Crystals that contain caesium, calculated band gap, density and volume per atom

Values of band gap, density and volume per atom for 7 crystals that contain caesium are given below. They were calculated with SIESTA 5.4.2 at the BLYP+D3 level. Mean atomic masses are given from the formula and are not calculation results.

```
crystal                    band gap (eV)  mean atomic mass (u)  density (g/cm³)  volume per atom (Å³)
CsPbI3 (cubic perovskite)          1.411                 144.2              4.7                 50.83
Cs3SnPb2I9 (P-3m1)                 1.090                 138.3              4.6                 50.29
Cs3Sn2PbI9 (P-3m1)                 0.797                 132.4              4.4                 49.71
CsSnI3 (cubic perovskite)          0.523                 126.5              4.3                 49.16
Cs2Rb2Br2O (I4/mmm)                0.211                  87.5              3.5                 42.02
Cs2Au2I3Cl3 (Fmm2)                 0.402                 114.7              4.8                 39.99
CsRbMg2I3Br3 (P-6m2)               3.322                  88.7              3.8                 38.50
```

Crystals with a larger volume per atom mostly have a higher mean atomic mass as well. An exception: Cs2Rb2Br2O has a larger volume per atom than Cs2Au2I3Cl3 (42.02 Å³ against 39.99 Å³), yet its mean atomic mass of 87.5 u is lower than the 114.7 u of Cs2Au2I3Cl3.

Calculated with BLYP+D3, band gaps tend to come out smaller than measured.